For 9 crystals that contain zinc, the mean nearest-neighbour distance and density given below were obtained from PET-OMat-S calculations performed in UPET 0.3.1.

```
crystal	mean nearest-neighbour distance (Å)	density (g/cm³)
Zn5CdW2N8 (P1)	1.9611	7.29
Zn2Sb (P4/nmm)	2.7399	7.08
LiCe2ZnIn2 (P-6m2)	2.8864	6.81
ZnCdTeSe (Pmm2)	2.6144	5.38
ZnBe2CdTe4 (Cm)	2.5339	5.36
ZnSiO3 (Imm2)	1.8501	5.19
Zn3Te2S (Cm)	2.4896	5.10
MgZn2CdTe4 (Cm)	2.7188	4.99
MgZn4O5 (I-4m2)	1.9997	4.91
```

Within the present data, the mean nearest-neighbour distance gives no clear indication of the density. Among the entries, the largest mean nearest-neighbour distance belongs to LiCe2ZnIn2, at 2.8864 Å, and the smallest to ZnSiO3, at 1.8501 Å. Zn5CdW2N8 and MgZn4O5 have nearly the same mean nearest-neighbour distance (1.9611 Å and 1.9997 Å), but their density differs clearly: 7.29 g/cm³ against 4.91 g/cm³.

Calculations of this kind do not establish whether all of these crystals can be made, and some of them exist only on paper.